Listed below are 9 point defects in crystals that contain zirconium with their change in volume per atom and distance to the site's neighbours. All values were computed with SevenNet-0 using SevenNet.

\begin{tabular}{lrrrr}
\hline
crystal & crystal structure & defect & change in volume (\%) & mean distance to neighbours (Å) \\
\hline
Zr2Hf2C3N & R-3m & Pb-doped, cell of 32 atoms & 2.24 & 2.497 \\
MgZrTiO5 & Amm2 & 10\% N & 1.21 & 2.070 \\
ZrNi2Si2 & I4/mmm & 10\% Ga & 0.95 & 2.365 \\
ZrNi2 & cubic Laves & 25\% Fe & 0.92 & 2.476 \\
Zr3Hf2N5 & C2/m & 10\% C & 0.73 & 2.288 \\
Ba2ZrTiO6 & P4mm & N-doped, cell of 40 atoms & 0.58 & 2.130 \\
ZrZnF6 & Fm-3m & 4.17\% O & -0.07 & 2.005 \\
Zr2HfAlC4 & Pmmm & 12.5\% Nb & -1.15 & 2.274 \\
ZrTiO4 & Pmc2\_1 & 6.25\% P & -4.21 & 2.507 \\
\hline
\end{tabular}

No crystal in the table exceeds the distance to the site's neighbours of ZrTiO4 with 6.25% P, which is 2.507 Å. None falls below that of ZrZnF6 with 4.17% O, which is 2.005 Å. Within this set, the distance to the site's neighbours does not follow the change in volume per atom in any recognizable way.